### Crystals that contain tin, with refractive index and band gap

The table lists refractive index and band gap for 6 crystals that contain tin. All values were calculated with AK13 in VASP. The geometries used here come from an earlier relaxation with r2SCAN.

\begin{tabular}{lrr}
\hline
crystal & long-wavelength refractive index & band gap (eV) \\
\hline
Ca3HfSnO7 (I4mm) & 1.905 & 4.2 \\
BaSnO3 (cubic perovskite) & 2.045 & 1.7 \\
SrSnO3 (Imma) & 1.943 & 2.7 \\
ZnSnO3 (R3c) & 2.010 & 2.3 \\
MgSnAsP (I2\_12\_12\_1) & 2.716 & 2.0 \\
CdSnO3 (R-3) & 1.984 & 2.4 \\
\hline
\end{tabular}

- MgSnAsP has the highest refractive index in the table, at 2.716. Ca3HfSnO7 has the lowest, at 1.905.
- A larger band gap mostly goes with a lower refractive index here.
- The trend is not followed by MgSnAsP and BaSnO3. The band gap of MgSnAsP is larger (2.0 eV, against 1.7 eV for BaSnO3), while the refractive index of MgSnAsP, at 2.716, is higher than the 2.045 of BaSnO3.